### The lattice parameter c and density of crystals of space group R-3c

With WC in GPAW, the lattice parameter c and density were calculated for 9 crystals of space group R-3c, and the table collects the results. No calculation is needed for the mean atomic mass, which follows from the formula.

| crystal | mean atomic mass (u) | c (Å) | density (g/cm³) |
|---|---|---|---|
| Ga2O3 | 37.49 | 13.55 | 6.25 |
| LuGaO3 | 58.54 | 12.83 | 8.88 |
| In2O3 | 55.53 | 14.52 | 7.25 |
| CaCO3 | 20.02 | 16.90 | 2.73 |
| YGaO3 | 41.33 | 12.90 | 6.18 |
| AlBO3 | 17.16 | 13.77 | 3.57 |
| GaBO3 | 25.71 | 14.26 | 4.88 |
| InBO3 | 34.73 | 15.44 | 5.51 |
| ScBO3 | 20.75 | 15.21 | 3.47 |

On the whole, the density falls as the lattice parameter c rises, though not in every case. An exception is In2O3: its lattice parameter c is larger than that of YGaO3 (14.52 Å against 12.90 Å), yet its density is higher (7.25 g/cm³ against 6.18 g/cm³). InBO3 likewise departs from the trend. With a larger lattice parameter c than AlBO3 (15.44 Å against 13.77 Å), it has a density that is higher, 5.51 g/cm³ against 3.57 g/cm³. In the table, the largest lattice parameter c belongs to CaCO3 (16.90 Å) and the smallest lattice parameter c to LuGaO3 (12.83 Å). Although the lattice parameter c of LuGaO3 (12.83 Å) is close to that of YGaO3 (12.90 Å), their density differs clearly: 8.88 g/cm³ against 6.18 g/cm³. For the 4 crystals that contain gallium, the lattice parameter c averages 13.38 Å. The remaining crystals average 15.17 Å.